# Crystals that contain oxygen: calculated band gap, mean nearest-neighbour distance and density

Below are band gap, mean nearest-neighbour distance and density of 14 crystals that contain oxygen. They come from PBEsol calculations run in GPAW 26.7.0.

| crystal | structure | band gap (eV) | mean nearest-neighbour distance (Å) | density (g/cm³) |
|---|---|---|---|---|
| HfAl2Cu2SnO8 | Imm2 | 0.000 | 1.96 | 6.49 |
| AlRuBi2O6 | R-3m | 0.000 | 2.00 | 9.00 |
| MgTiO3 | Imma | 1.926 | 1.96 | 3.94 |
| Al4CdCuO8 | F-43m | 0.000 | 1.94 | 4.84 |
| KLaHfNbO6 | F-43m | 0.000 | 2.17 | 6.82 |
| MoPbO3 | cubic perovskite | 0.000 | 2.15 | 9.32 |
| BaCu2Bi2O8 | R-3 | 0.000 | 2.08 | 7.14 |
| Bi4PIO4 | C2/m | 0.223 | 2.41 | 9.12 |
| Sr2VInO6 | Fm-3m | 1.629 | 2.08 | 5.77 |
| BaSrTaSnO6 | P4mm | 0.000 | 2.19 | 7.42 |
| Rb2BiAsO6 | Fm-3m | 0.000 | 2.11 | 6.80 |
| TiAlO3 | R3c | 0.000 | 1.90 | 4.28 |
| BaSnO3 | R-3c | 0.849 | 2.23 | 7.20 |
| BaHfMoO6 | F-43m | 1.357 | 2.04 | 6.59 |

As a tendency, a larger mean nearest-neighbour distance goes with a higher density. One exception involves KLaHfNbO6 and AlRuBi2O6. Of the two, KLaHfNbO6 has the larger mean nearest-neighbour distance, 2.17 Å to 2.00 Å. Its density, at 6.82 g/cm³, is lower than the 9.00 g/cm³ of AlRuBi2O6. Of all entries, Bi4PIO4 has the largest mean nearest-neighbour distance (2.41 Å). TiAlO3 has the smallest (1.90 Å). Consider KLaHfNbO6 and MoPbO3. Their mean nearest-neighbour distance is almost equal, at 2.17 Å and 2.15 Å. Their density is not, at 6.82 g/cm³ and 9.32 g/cm³.